**Table of formation energy and density of states near the Fermi level for crystals that contain sulfur**

For 14 crystals that contain sulfur I computed the formation energy and density of states near the Fermi level with r2SCAN. The calculations were carried out in GPAW 26.7.0, and the table summarizes the results.

| crystal | structure | formation energy (eV/atom) | DOS within 0.2 eV of the Fermi level (states/eV per atom) |
|---|---|---|---|
| Ag3H2S | Immm | 0.197 | 0.112 |
| PtS | zinc blende | -0.044 | 0.859 |
| PbS | P4_2/mmc | -0.244 | 0.568 |
| Cu3BiS4 | I-42m | -0.309 | 0.597 |
| In3Te2S | P-3m1 | -0.420 | 0.413 |
| ZnCu3S4 | P3m1 | -0.440 | 0.641 |
| LiCu4S4 | P-3m1 | -0.493 | 0.239 |
| MgCu4S5 | I-4 | -0.511 | 0.713 |
| Cd3GeS4 | R3m | -0.613 | 0.066 |
| ZrMoS4 | Cmmm | -1.056 | 0.763 |
| Hf5Se3S | Cm | -1.115 | 0.437 |
| Sc6As2S | C2/m | -1.236 | 0.894 |
| Ti2CS | P6_3/mmc | -1.460 | 0.263 |
| LiZr2S4 | C2/m | -1.829 | 0.343 |

At 0.894 states/eV per atom, the density of states near the Fermi level of Sc6As2S is the highest in the table. The lowest density of states near the Fermi level, 0.066 states/eV per atom, belongs to Cd3GeS4. In this table I find no clear relation between the density of states near the Fermi level and the formation energy.